### Elastic constant C44, mean nearest-neighbour distance and refractive index across crystals with the rock-salt structure

Below are 17 crystals with the rock-salt structure with their elastic constant C44, mean nearest-neighbour distance and refractive index, all computed at the PBEsol level using Quantum ESPRESSO 7.5.

| crystal | C44 (GPa) | mean nearest-neighbour distance (Å) | long-wavelength refractive index |
|---|---|---|---|
| TlI | 2.78 | 3.44 | 2.575 |
| CsCl | 3.72 | 3.44 | 1.581 |
| AgCl | 4.63 | 2.72 | 2.345 |
| KBr | 5.02 | 3.27 | 1.622 |
| RbCl | 5.08 | 3.27 | 1.546 |
| NaI | 6.85 | 3.20 | 1.865 |
| KH | 10.05 | 2.79 | 1.689 |
| LiI | 15.12 | 2.95 | 2.084 |
| BaS | 18.24 | 3.17 | 2.239 |
| LiBr | 19.87 | 2.71 | 1.888 |
| CaSe | 27.40 | 2.93 | 2.419 |
| MgTe | 30.66 | 2.95 | 3.022 |
| LiH | 48.30 | 1.99 | 2.167 |
| MgS | 54.21 | 2.59 | 2.353 |
| ZnO | 84.42 | 2.13 | 2.327 |
| MgO | 144.22 | 2.11 | 1.802 |
| GaN | 215.45 | 2.11 | 2.855 |

On the whole, entries whose elastic constant C44 is higher show a smaller mean nearest-neighbour distance. BaS runs against this trend: its elastic constant C44 is higher than that of AgCl (18.24 GPa against 4.63 GPa), yet its mean nearest-neighbour distance, at 3.17 Å, is larger than the 2.72 Å of AgCl. A further case is MgTe against KH. With 30.66 GPa, MgTe has the higher elastic constant C44 (against 10.05 GPa), but its mean nearest-neighbour distance is larger, at 2.95 Å compared with 2.79 Å.